### Band gaps in crystals of space group Cmcm, calculated values

The table lists the band gaps of 16 crystals of space group Cmcm, calculated with HSE06@PBE in GPAW 26.7.0. All structures come from an earlier relaxation with PBEsol. The mean atomic mass is derived from the formula alone.

```
crystal      mean atomic mass (u)  band gap (eV)
SrBiIO2                        91          3.823
LiH2ClO                        12          7.083
MgTeO4                         36          3.372
LaAlO3                         43          6.123
NaGaF4                         28          7.971
BiPO4                          51          5.164
K2SiO3                         26          6.044
NaBCl4                         29          6.954
Ag2Se                          98          1.254
NaBBr4                         59          5.489
SrLi2TaNbO7                    41          3.770
CsAuO2                         90          3.424
K2PbO3                         56          2.675
NaBF4                          18         10.336
SrCaZnN2                       44          1.832
Li2SeO4                        22          5.559
```

In most cases, a crystal with a higher mean atomic mass has a smaller band gap. SrBiIO2 has a higher mean atomic mass than SrCaZnN2 (91 u against 44 u). Its band gap, at 3.823 eV, is nevertheless larger than the 1.832 eV of SrCaZnN2.

Of the crystals listed, NaBF4 has the largest band gap, at 10.336 eV, and Ag2Se the smallest, at 1.254 eV. Crystals that contain sodium, 4 in number, average 7.688 eV in band gap. The remaining ones average 4.177 eV.